For 7 crystals that contain oxygen, we calculated the band gap and net spin moment per atom with HSE06, using VASP, and collect the results in the following table. All structures were taken from an earlier relaxation with LDA.

| crystal | structure | band gap (eV) | net moment per atom (μB) |
|---|---|---|---|
| HfTiMn2O6 | R3 | 2.623 | 0.000 |
| Li2MnO3 | C2/m | 4.210 | 0.000 |
| Gd2SO2 | P-3m1 | 4.136 | 2.800 |
| Mn2P2O7 | P2_1/c | 4.607 | 0.909 |
| Mn2P2O7 | C2/m | 4.545 | 0.909 |
| TiMnPb2O6 | P4/mmm | 0.000 | 0.304 |
| NiO | zinc blende | 0.000 | 0.999 |

For these crystals, the band gap and the net spin moment per atom appear to vary independently of each other.